### Band gap, elastic constant C11, elastic constant C44 and longitudinal speed of sound of crystals that contain oxygen from calculation

For 7 crystals that contain oxygen, the band gap, elastic constant C11, elastic constant C44 and longitudinal speed of sound were calculated with PBEsol using VASP 6.6.1 and are given below.

| crystal | structure | band gap (eV) | C11 (GPa) | C44 (GPa) | longitudinal speed of sound (km/s) |
|---|---|---|---|---|---|
| Ba2TiMnO6 | Fm-3m | 0.91 | 312.0 | 130 | 7.16 |
| TaGaO4 | I4_1/amd | 3.69 | 449.2 | 79 | 6.77 |
| BaTaNO2 | P4/mmm | 0.21 | 391.7 | 122 | 6.55 |
| Ca2ZnWO6 | Fm-3m | 2.63 | 254.1 | 41 | 6.21 |
| HfPbO3 | cubic perovskite | 2.39 | 357.8 | 73 | 5.42 |
| CdCuO2 | P-4m2 | 0.00 | 261.0 | 15 | 4.83 |
| Na2HgO2 | I4/mmm | 1.74 | 76.1 | 12 | 3.60 |

The largest band gap belongs to TaGaO4 (3.69 eV). The smallest belongs to CdCuO2 (0.00 eV). No clear link between the longitudinal speed of sound and the band gap is apparent in these data.